Calculated elastic constant C33, formation energy, longitudinal speed of sound and transverse speed of sound for crystals of four elements

The following table gives the elastic constant C33, formation energy, longitudinal speed of sound and transverse speed of sound for 9 crystals of four elements. These values come from PET-MAD-S 1.6 calculations carried out in UPET.

| crystal | C33 (GPa) | formation energy (eV/atom) | longitudinal speed of sound (km/s) | transverse speed of sound (km/s) |
|---|---|---|---|---|
| AlGaBN3 (P3m1) | 587.5 | -0.8959 | 9.044 | 4.763 |
| ZrHfCN (P-6m2) | 486.9 | -1.4180 | 6.356 | 3.775 |
| HfNb2V2N5 (R3m) | 391.4 | -1.3123 | 6.674 | 3.410 |
| V3W2MoSi3 (I4mm) | 367.9 | -0.2192 | 5.975 | 3.276 |
| Be2Cd3Se4S (I-4m2) | 94.3 | -0.7891 | 4.242 | 2.166 |
| Mg5TeSe2S2 (I4mm) | 74.8 | -1.4172 | 5.317 | 3.168 |
| MgZnCd2Te4 (P-4m2) | 53.8 | -0.7068 | 3.397 | 1.716 |
| Li2AlInSe4 (I-4) | 53.0 | -1.1638 | 3.871 | 2.110 |
| LiZnPTe4 (I-4) | 28.5 | -0.3263 | 2.821 | 1.553 |

The elastic constant C33 is highest for AlGaBN3 (587.5 GPa) and lowest for LiZnPTe4 (28.5 GPa). Where the transverse speed of sound is higher, the elastic constant C33 is usually higher too.

The trend does not hold for Mg5TeSe2S2 and Be2Cd3Se4S. Although the transverse speed of sound of Mg5TeSe2S2 is higher (3.168 km/s compared with 2.166 km/s), its elastic constant C33 is lower, at 74.8 GPa against 94.3 GPa. The 3 crystals that contain nitrogen have a mean elastic constant C33 of 488.6 GPa, compared with 112.0 GPa for the others.